Mean nearest-neighbour distance, product of resistivity and mean free path and Drude plasma energy of crystals with the fcc structure

The table lists the mean nearest-neighbour distance, product of resistivity and mean free path and Drude plasma energy of 13 crystals with the fcc structure. All values were calculated with r2SCAN+rVV10 in VASP 6.6.1.

| crystal | mean nearest-neighbour distance (Å) | resistivity × mean free path (×10⁻¹⁶ Ω m²) | Drude plasma energy (eV) |
|---|---|---|---|
| Ag | 2.887 | 8.42 | 9.4 |
| Ca | 3.930 | 12.79 | 4.6 |
| K | 4.730 | 22.58 | 4.3 |
| Al | 2.818 | 5.37 | 12.3 |
| Au | 2.906 | 8.46 | 9.2 |
| Ru | 2.672 | 3.51 | 10.8 |
| Ni | 2.454 | 4.39 | 7.8 |
| Pd | 2.756 | 4.39 | 7.4 |
| Ir | 2.720 | 3.73 | 10.7 |
| Pb | 3.508 | 8.10 | 9.6 |
| Pt | 2.782 | 3.57 | 8.9 |
| Li | 3.094 | 9.58 | 6.9 |
| Rh | 2.683 | 3.23 | 10.3 |

The mean nearest-neighbour distance ranges from 2.454 Å for Ni to 4.730 Å for K. As a rule, a larger product of resistivity and mean free path goes with a larger mean nearest-neighbour distance in this table. Compare Ni with Pt. Ni has a product of resistivity and mean free path of 4.39 ×10⁻¹⁶ Ω m², Pt one of 3.57 ×10⁻¹⁶ Ω m². Still, Ni has a smaller mean nearest-neighbour distance, with 2.454 Å against 2.782 Å.